**On the Fermi velocity and density of states near the Fermi level of crystals that contain antimony**

We calculated the Fermi velocity and density of states near the Fermi level of 10 crystals that contain antimony with WC in Elk 10.4.9. The table reports the results. The structures used here come from an earlier relaxation with PBEsol.

| crystal | structure | mean Fermi velocity (×10⁵ m/s) | DOS within 0.2 eV of the Fermi level (states/eV per atom) |
|---|---|---|---|
| ErNiSb | half-Heusler | 0.50 | 2.569 |
| DyNiSb | half-Heusler | 0.41 | 2.720 |
| GaSb | Cmcm | 10.82 | 0.353 |
| AlSb | I-4m2 | 11.62 | 0.389 |
| In2SbP | R-3m | 8.09 | 0.469 |
| AlSb | Cmcm | 8.47 | 0.334 |
| ScSb | rock salt | 6.86 | 0.183 |
| LaPtSb | P-6m2 | 3.77 | 0.446 |
| SrPtSb | P-6m2 | 6.22 | 0.479 |
| AlSb | Pmmn | 8.81 | 0.436 |

The density of states near the Fermi level and the Fermi velocity broadly run in opposite directions. The tendency does not hold for AlSb (I-4m2) and ScSb. Although the density of states near the Fermi level is higher for AlSb (I-4m2), at 0.389 states/eV per atom compared with 0.183 states/eV per atom, its Fermi velocity of 11.62 ×10⁵ m/s is higher than the 6.86 ×10⁵ m/s of ScSb. At 2.720 states/eV per atom, the density of states near the Fermi level of DyNiSb is the highest in the table. At the other end stands ScSb, with 0.183 states/eV per atom.